For 10 crystals that contain cobalt, density and formation energy were calculated with PBEsol using VASP and are tabulated below.

```
crystal	structure	density (g/cm³)	formation energy (eV/atom)
Fe3CoNi4B4	Amm2	8.18	-0.32
FeCoSi4	C2/m	4.99	-0.48
Ta4CoNi	P4/nmm	13.80	0.31
Fe2CoPt	P4/mmm	12.78	-0.05
Na2CoNiO4	P-3m1	4.95	-1.28
CoNi3Si8	P4/mmm	4.97	-0.51
Co6Ru	Cmcm	9.44	0.36
Mn4Co4CN	P4/mmm	7.80	-0.01
Zr2InCo2	P4/mbm	8.40	-0.40
CoNiRuSi6	Imm2	5.34	-0.48
```

Density and formation energy tend to rise together. The trend does not hold for Zr2InCo2 and Mn4Co4CN. Zr2InCo2 has the higher density, 8.40 g/cm³ against 7.80 g/cm³, but its formation energy is lower, -0.40 eV/atom against -0.01 eV/atom. The 3 crystals that contain silicon have a mean density of 5.10 g/cm³, the others one of 9.34 g/cm³.